This table gathers calculated values of elastic constant C33, lattice parameter a and c-axis lattice thermal conductivity at 300 K for 10 crystals of space group P3m1 that contain sulfur. The calculations used PBEsol and were run in VASP.

\begin{tabular}{lrrr}
\hline
crystal & C33 (GPa) & a (Å) & c-axis lattice thermal conductivity at 300 K (W/(m K)) \\
\hline
Mg2Zn2TeS3 & 106.48 & 4.000 & 3.06 \\
Cd2SeS & 89.07 & 4.215 & 7.68 \\
ZnCd2S3 & 115.55 & 4.000 & 8.89 \\
Zn2CdS3 & 131.93 & 3.885 & 9.48 \\
ScCuS2 & 164.86 & 3.702 & 4.21 \\
Cd3Te2S & 75.76 & 4.436 & 3.75 \\
Zn3Te2S & 106.34 & 4.135 & 8.03 \\
MgZn3S4 & 133.74 & 3.832 & 12.81 \\
LuCuS2 & 160.03 & 3.803 & 5.41 \\
BeHgS2 & 182.89 & 3.714 & 1.51 \\
\hline
\end{tabular}

At the two ends of the elastic constant C33 range sit BeHgS2, with 182.89 GPa, and Cd3Te2S, with 75.76 GPa. Crystals with a higher elastic constant C33 tend to have a smaller lattice parameter a. BeHgS2 and ScCuS2 go against this trend: BeHgS2 has the higher elastic constant C33 of the two (182.89 GPa against 164.86 GPa), yet its lattice parameter a is larger (3.714 Å against 3.702 Å). On average, the elastic constant C33 is 96.19 GPa for the 3 crystals that contain tellurium and 139.72 GPa for the others.